## Computed longitudinal speed of sound, product of resistivity and mean free path and elastic constant C33 for a set of crystals that contain strontium

For each of 8 crystals that contain strontium, we calculated the longitudinal speed of sound, product of resistivity and mean free path and elastic constant C33 with PBEsol, using the unnamed plane-wave code, and the results are collected in the table below.

| crystal | longitudinal speed of sound (km/s) | resistivity × mean free path (×10⁻¹⁶ Ω m²) | C33 (GPa) |
|---|---|---|---|
| SrSi2 (CdI2 type) | 5.522 | 29.12 | 68.3 |
| Sr2NiCuP2 (P-6m2) | 5.352 | 24.85 | 120.1 |
| SrMg2InGe (I4mm) | 4.467 | 22.87 | 90.2 |
| SrZnCuGe2 (I-4m2) | 4.569 | 18.40 | 134.0 |
| SrRhGe3 (I4mm) | 4.595 | 18.31 | 151.8 |
| SrGa2Pt3 (P6/mmm) | 4.354 | 15.50 | 278.0 |
| SrGa2Au3 (P6/mmm) | 3.389 | 13.60 | 165.2 |
| SrPd5 (P6/mmm) | 4.661 | 9.77 | 250.3 |

Of all the crystals in the table, SrGa2Pt3 has the highest elastic constant C33, at 278.0 GPa, and SrSi2 the lowest elastic constant C33, at 68.3 GPa. The product of resistivity and mean free path runs against the elastic constant C33 here. In most pairs of crystals, the one with the higher elastic constant C33 has the smaller product of resistivity and mean free path. One exception is worth pointing out: Sr2NiCuP2 has a higher elastic constant C33 than SrMg2InGe (120.1 GPa against 90.2 GPa), but its product of resistivity and mean free path is larger, 24.85 ×10⁻¹⁶ Ω m² compared with 22.87 ×10⁻¹⁶ Ω m².